Crystals that contain tin, calculated density and mean nearest-neighbour distance

The table below lists the density and mean nearest-neighbour distance of 8 crystals that contain tin, calculated at the CHGNet 0.3.0+D3(BJ) level with the chgnet package. Mean atomic masses are taken from the formulae rather than from the calculations.

```
crystal           density (g/cm³)  mean nearest-neighbour distance (Å)  mean atomic mass (u)
HfSn3Se8 (P-3m1)            6.543                                2.696                 97.20
Rb2SnBr6 (Fm-3m)            4.201                                2.892                 85.45
ZrSnSe3S (P3m1)             5.561                                2.660                 79.82
Ba2SnO4 (I4/mmm)            6.501                                2.243                 65.34
Hf3SnO8 (P3m1)              3.613                                1.931                 65.18
SnO2 (I4_1/amd)             5.968                                2.072                 50.24
SnO2 (rutile)               6.737                                2.075                 50.24
SnO2 (P6_3mc)               6.277                                2.112                 50.24
```

The mean nearest-neighbour distance ranges from 1.931 Å for Hf3SnO8 to 2.892 Å for Rb2SnBr6. On the whole, crystals with a larger mean nearest-neighbour distance also have a higher mean atomic mass. Compare SnO2 (rutile) with Hf3SnO8: mean nearest-neighbour distance 2.075 Å against 1.931 Å, mean atomic mass 50.24 u against 65.18 u. Here the larger mean nearest-neighbour distance comes with a lower mean atomic mass, contrary to the tendency.